PBE calculations performed in VASP provide the substitution energy and maximum gap near the Fermi level of the 9 germanium-doped crystals collected here.

| crystal | crystal structure | defect | substitution energy (eV) | max. gap near the Fermi level (eV) |
|---|---|---|---|---|
| LaYAl2O6 | Imm2 | Ge-doped, cell of 40 atoms | 6.58 | 4.14 |
| Be2Al3GaO8 | Pm | Ge-doped, cell of 42 atoms | 5.58 | 2.89 |
| ScAl2InO6 | R3 | Ge-doped, cell of 40 atoms | 5.53 | 2.93 |
| Al2GaN3 | Cm | Ge-doped, cell of 24 atoms | 4.55 | 2.50 |
| SiO2 | P3_121 | Ge-doped, cell of 27 atoms | 3.71 | 5.10 |
| VGaC2 | R3m | Ge-doped, cell of 28 atoms | 1.85 | 0.65 |
| Si2PbC3 | Imm2 | Ge-doped, cell of 30 atoms | 1.25 | 0.81 |
| Ag3SbSe3 | R3c | Ge-doped, cell of 28 atoms | 0.41 | 0.55 |
| Ba2SnO4 | I4/mmm | Ge-doped, cell of 35 atoms | 0.29 | 2.30 |

Maximum gap near the Fermi level and substitution energy are positively correlated in this set: crystals whose maximum gap near the Fermi level is larger mostly have a higher substitution energy. Compared with Ge-doped Be2Al3GaO8, Ge-doped SiO2 combines a larger maximum gap near the Fermi level (5.10 eV versus 2.89 eV) with a lower substitution energy (3.71 eV versus 5.58 eV), contrary to the tendency stated above. Only neutral defects are treated, and their energies assume that atoms are exchanged with the pure elements.